For 14 crystals of three elements, we calculated the elastic constant C11, formation energy and shear modulus with PBE in VASP, and the results are collected below. The mean atomic mass depends only on the formula, so it is not an outcome of the calculations.

| crystal | structure | C11 (GPa) | mean atomic mass (u) | formation energy (eV/atom) | shear modulus (GPa) |
|---|---|---|---|---|---|
| Hf4C3N | Pm-3m | 533 | 95.5 | -1.2565 | 193.95 |
| HfGeN2 | P4/mmm | 325 | 69.8 | -0.5160 | 81.94 |
| Ga2InN3 | P6_3mc | 256 | 49.4 | -0.2123 | 78.54 |
| Al3NiRu | I4mm | 248 | 48.1 | -0.6110 | 84.93 |
| LaYO3 | P3m1 | 206 | 55.2 | -3.4704 | 30.76 |
| ScInCu2 | Heusler | 127 | 71.7 | -0.3172 | 44.77 |
| AlGa4As5 | R3m | 123 | 68.0 | -0.3754 | 40.50 |
| CaSn3Se4 | Pm-3m | 119 | 89.0 | -0.8448 | 27.98 |
| MgZn3Se4 | Pm-3m | 112 | 67.0 | -0.6002 | 34.03 |
| MgCuSb | half-Heusler | 103 | 69.9 | -0.2795 | 36.07 |
| Rb2IBr | P4/mmm | 29 | 94.4 | -1.6651 | 5.69 |
| Sc2CdS4 | I-4 | 29 | 47.2 | -1.3354 | 9.23 |
| K2InTl | F-43m | 21 | 99.3 | -0.0721 | 5.81 |
| K2ReI6 | Fm-3m | 13 | 114.0 | -0.7493 | 3.82 |

Crystals with a higher elastic constant C11 mostly show a higher shear modulus as well, with some exceptions. One exception is LaYO3 against AlGa4As5: LaYO3 has the higher elastic constant C11 (206 GPa against 123 GPa), yet its shear modulus is lower, at 30.76 GPa compared with 40.50 GPa.

The same happens with CaSn3Se4 and MgCuSb: CaSn3Se4 has the higher elastic constant C11 (119 GPa vs 103 GPa), while its shear modulus (27.98 GPa) is lower than that of MgCuSb (36.07 GPa). Of the crystals in the table, 3 contain nitrogen. Their mean shear modulus is 118.14 GPa, while that of the others is 29.42 GPa. The shear modulus is highest for Hf4C3N and lowest for K2ReI6, at 193.95 GPa and 3.82 GPa respectively.